**Calculated density, formation energy and lattice parameter a of crystals of space group P4mm that contain nitrogen**

The table below lists the density, formation energy and lattice parameter a of 7 crystals of space group P4mm that contain nitrogen, calculated with LDA in VASP. The formula alone determines the mean atomic mass, so that column is not a result of the calculations.

<table>
<tr><th>crystal</th><th>density (g/cm³)</th><th>mean atomic mass (u)</th><th>formation energy (eV/atom)</th><th>a (Å)</th></tr>
<tr><td>HfCrW2N2</td><td>15.130</td><td>104.36</td><td>-0.90</td><td>3.0272</td></tr>
<tr><td>TaNbW2CN3</td><td>14.106</td><td>86.95</td><td>-0.73</td><td>3.0073</td></tr>
<tr><td>HfRu2MoN2</td><td>11.506</td><td>84.10</td><td>-0.05</td><td>2.9704</td></tr>
<tr><td>TiRu2WN2</td><td>11.098</td><td>76.98</td><td>-0.07</td><td>2.9483</td></tr>
<tr><td>TiCrRu2N2</td><td>8.597</td><td>55.00</td><td>-0.06</td><td>2.9676</td></tr>
<tr><td>YScIn2N4</td><td>7.008</td><td>52.44</td><td>-1.08</td><td>3.2943</td></tr>
<tr><td>YScGa2N4</td><td>6.150</td><td>41.17</td><td>-1.19</td><td>3.2383</td></tr>
</table>

There is a clear tendency in the table. Crystals whose lattice parameter a is larger usually have a formation energy that is lower. TiRu2WN2 and HfRu2MoN2 break the rule: HfRu2MoN2 has a larger lattice parameter a (2.9704 Å against 2.9483 Å) and still a higher formation energy (-0.05 eV/atom against -0.07 eV/atom).